### Crystals of space group Cm that contain bromine: minimum direct gap and effective hole mass

The table lists minimum direct gap and effective hole mass for 8 crystals of space group Cm that contain bromine. I calculated all values with PBEsol in VASP.

```
crystal,minimum direct gap (eV),hole mass (mₑ)
Rb2BrClO6,3.898,2.32
Cd2Bi2S4IBr,1.731,1.10
TlGeI2Br,0.864,0.22
K2Ge2I3Br3,0.591,0.07
Tl2Ge2I3Br3,0.554,0.07
Rb3Ge3I6Br2Cl,0.518,0.07
Cs2Ge2I3Br3,0.466,0.06
Rb2Ge2I3Br3,0.446,0.05
```

Where the minimum direct gap is larger, the effective hole mass is mostly larger as well. In the series K2Ge2I3Br3 0.591 eV, Rb2Ge2I3Br3 0.446 eV, Cs2Ge2I3Br3 0.466 eV, one element steps down its group, but the minimum direct gap does not move in one direction. Rb2BrClO6 has the largest minimum direct gap in the table, 3.898 eV. Rb2Ge2I3Br3 has the smallest, 0.446 eV.